For 20 films with (100) faces, the surface energy and mean nearest-neighbour distance were calculated with PET-MAD-S 1.6, using UPET 0.3.1. The results are given in the following table.

| crystal | crystal structure | film | surface energy (J/m²) | mean nearest-neighbour distance (Å) |
|---|---|---|---|---|
| GaIn3Te4(100) | I-42m | 4.1 Å | 0.21 | 2.89 |
| Zr2Hf2CuAu(100) | C2/m | 11.2 Å | 2.48 | 2.83 |
| BaClF(100) | P4/nmm | 6.6 Å | 0.55 | 2.74 |
| TiAl2(100) | Cmmm | 3.9 Å | 1.83 | 2.72 |
| TaPd8(100) | I4/mmm | 8.2 Å | 1.90 | 2.69 |
| Ta2Ga3(100) | P4/m | 9.6 Å | 1.70 | 2.67 |
| WGe2(100) | I4/mmm | 8.4 Å | 2.10 | 2.64 |
| HfSi(100) | Pnma | 6.9 Å | 2.76 | 2.53 |
| ZrPtSi2(100) | Pmn2_1 | 8.1 Å | 1.47 | 2.52 |
| Zn3Ru(100) | I4/mmm | 3.7 Å | 1.53 | 2.50 |
| ZnAl4Cu(100) | I422 | 6.2 Å | 1.12 | 2.48 |
| PbClF(100) | P4/nmm | 4.1 Å | 0.26 | 2.48 |
| HfSi2(100) | Fddd | 5.1 Å | 2.01 | 2.48 |
| IrSbS(100) | Pmn2_1 | 7.7 Å | 1.57 | 2.38 |
| Zn2CdSeS2(100) | I-4m2 | 4.0 Å | 0.39 | 2.31 |
| YSc2InN4(100) | I4/mmm | 9.3 Å | 1.11 | 2.23 |
| TaNb3N4(100) | Imm2 | 7.4 Å | 2.64 | 2.12 |
| Si3Ge2C(100) | Imm2 | 7.3 Å | 1.20 | 2.03 |
| InCuF4(100) | C2/m | 10.3 Å | 0.98 | 2.02 |
| Si2GeSnC2(100) | I-4m2 | 6.9 Å | 1.47 | 2.00 |

Of the crystals in the table, HfSi(100) had the highest surface energy, at 2.76 J/m², and GaIn3Te4(100) the lowest, at 0.21 J/m². Ordering the crystals by surface energy did not bring their mean nearest-neighbour distance into any evident pattern. For the rest of the table the mean surface energy was 1.30 J/m², whereas for the 3 crystals that contain hafnium it was 2.42 J/m².